The table below gives the volume per atom and density of 11 crystals with the fcc structure, which I calculated with r2SCAN+rVV10 in VASP 6.6.1.

```
crystal  volume per atom (Å³)  density (g/cm³)
Pt                      15.23             21.3
Au                      17.36             18.8
W                       16.16             18.9
Ag                      16.96             10.6
Tc                      14.20             11.3
Cu                      11.36              9.3
Ti                      17.30              4.6
Al                      15.80              2.8
Ta                      18.57             16.2
Hf                      22.18             13.4
Sr                      56.32              2.6
```

The volume per atom ranges from 11.36 Å³ for Cu to 56.32 Å³ for Sr. There is no evident tendency linking volume per atom and density among these entries. All densities here are the mean atomic mass in u divided by the volume per atom in Å³, multiplied by 1.6605 to obtain g/cm³.